The numbers below are calculated, not measured. They give formation energies for 9 crystals that contain tin, from r2SCAN runs in the unnamed plane-wave code. The mean atomic mass is not a result of the runs. It comes from the formula.

```
crystal             mean atomic mass (u)  formation energy (eV/atom)
Hf2Sn2PI (P4mm)                    125.4                     −0.3484
Ge2SnPb (Pm)                       117.8                      0.1669
CdCu2SnTe4 (P1)                    108.6                     −0.2173
GeSn (zinc blende)                  95.7                      0.0298
ZnCuAgSnSe4 (I-4)                   83.9                     −0.4419
SiGe4Sn (P3m1)                      72.9                      0.0650
ZrTiSn2O6 (R3m)                     47.3                     −2.5433
ZnCuSn2O6 (R3)                      46.2                     −1.4753
Sn3CO8 (C2)                         41.3                     −1.5036
```

For formation energy, Ge2SnPb is at the top with 0.1669 eV/atom. ZrTiSn2O6 is at the bottom with −2.5433 eV/atom. There is a rough trend. A higher mean atomic mass mostly comes with a higher formation energy. SiGe4Sn and Hf2Sn2PI are a counterexample. With 125.4 u against 72.9 u, Hf2Sn2PI has the higher mean atomic mass. But its formation energy is lower: −0.3484 eV/atom, against 0.0650 eV/atom for SiGe4Sn. I split the table. The 3 crystals that contain oxygen average −1.8407 eV/atom in formation energy. The remaining ones average −0.1243 eV/atom.